We report the ionisation energy, electron affinity and minimum direct gap of 8 films with (11-20) faces. Every value results from a calculation with LDA in VASP. Before computing these values, we optimize the structures with PBE.

| crystal | crystal structure | film | ionisation energy (eV) | electron affinity (eV) | minimum direct gap (eV) |
|---|---|---|---|---|---|
| Si(11-20) | R-3 | 16.5 Å, H-capped | 4.505 | 4.258 | 0.349 |
| SiPb(11-20) | wurtzite | 4.4 Å | 4.933 | 4.524 | 0.418 |
| Ge(11-20) | R-3 | 12.5 Å, H-capped | 4.502 | 4.291 | 0.432 |
| AlIn2As3(11-20) | P3m1 | 6.4 Å | 5.312 | 4.831 | 0.709 |
| SiGe(11-20) | P3m1 | 7.9 Å, H-capped | 4.721 | 3.573 | 1.149 |
| GaIn2SbAs2(11-20) | P3m1 | 4.4 Å | 5.237 | 4.026 | 1.472 |
| ZnHgSe2(11-20) | P3m1 | 4.2 Å | 6.082 | 4.224 | 1.859 |
| MgZnO2(11-20) | P3m1 | 4.9 Å | 6.040 | 3.912 | 2.129 |

A larger minimum direct gap mostly goes with a higher ionisation energy in this set. One exception is Ge(11-20): its minimum direct gap is larger than that of Si(11-20) (0.432 eV against 0.349 eV), yet its ionisation energy is lower (4.502 eV against 4.505 eV).